# Computed densities of states near the Fermi level in crystals that contain gold

For 16 crystals that contain gold, the densities of states near the Fermi level were calculated with PBE+D3(BJ), using CP2K. The values are collected below. Structural relaxation was done first, with PBE, and the calculations here were run on the resulting structures. The column for mean atomic mass is taken from the formula alone.

| crystal | mean atomic mass (u) | DOS within 0.2 eV of the Fermi level (states/eV per atom) |
|---|---|---|
| Ga2Au2SeS3 (Pm) | 88.57 | 0.256 |
| Li2AuBi (F-43m) | 104.96 | 0.127 |
| Cu3AuSn4 (P-3m1) | 107.81 | 0.348 |
| AlAu (P2_1/m) | 111.98 | 0.234 |
| Zn2AuSn2 (Ccc2) | 113.03 | 0.394 |
| Na2Au2GePb (Cm) | 119.96 | 0.279 |
| CuAuSn (I4/mmm) | 126.41 | 0.306 |
| Na2Au3 (Immm) | 127.38 | 0.236 |
| CuAu (P4/mmm) | 130.26 | 0.320 |
| CuAu (WC type) | 130.26 | 0.312 |
| CuAu (CsCl type) | 130.26 | 0.322 |
| AuSbTe2 (R3m) | 143.48 | 0.592 |
| InAu2SnSb2 (R3m) | 145.16 | 0.434 |
| Ag2AuBi (F-43m) | 155.42 | 0.486 |
| CuAuSn4Bi4 (C2) | 157.13 | 0.512 |
| AuHg2Bi (F-43m) | 201.78 | 0.527 |

The highest density of states near the Fermi level in the set belongs to AuSbTe2 at 0.592 states/eV per atom, the lowest to Li2AuBi at 0.127 states/eV per atom. Crystals with a higher mean atomic mass mostly have a higher density of states near the Fermi level as well, though not in every case.

Compare Na2Au3 and Cu3AuSn4: the mean atomic mass is 127.38 u for Na2Au3 and 107.81 u for Cu3AuSn4, while the density of states near the Fermi level is 0.236 states/eV per atom and 0.348 states/eV per atom. So here the higher mean atomic mass goes with the lower density of states near the Fermi level. A further case is CuAu (WC type) compared with Zn2AuSn2. Although CuAu (WC type) has the higher mean atomic mass of the two, at 130.26 u against 113.03 u, it shows the lower density of states near the Fermi level, 0.312 states/eV per atom against 0.394 states/eV per atom.